### Table of effective hole mass and effective electron mass for crystals of space group Pm that contain sulfur

The table lists effective hole mass and effective electron mass for 9 crystals of space group Pm that contain sulfur. All values were calculated with r2SCAN in VASP.

| crystal | hole mass (mₑ) | electron mass (mₑ) |
|---|---|---|
| ZrSi4Sn3S2O14 | 1.270 | 0.41 |
| Mg4TeS3 | 0.678 | 0.26 |
| Zn4SeS3 | 0.451 | 0.18 |
| MgZn3Se3S | 0.377 | 0.16 |
| Zn6TeSe3S2 | 0.324 | 0.15 |
| ZnCdSeS | 0.322 | 0.14 |
| Zn3Cd3Te4S2 | 0.246 | 0.13 |
| Cd4TeSeS2 | 0.293 | 0.12 |
| Zn3Cd3Te4SeS | 0.242 | 0.12 |

Mean effective electron mass: 0.14 mₑ for the 6 crystals that contain selenium, 0.27 mₑ for the rest. There is a tendency here. Crystals with a larger effective hole mass usually have a larger effective electron mass. Cd4TeSeS2 goes against this: its effective hole mass is larger than that of Zn3Cd3Te4S2 (0.293 mₑ against 0.246 mₑ), yet its effective electron mass is smaller (0.12 mₑ against 0.13 mₑ).

Makeability is not shown here. Some entries are crystals that exist only on paper.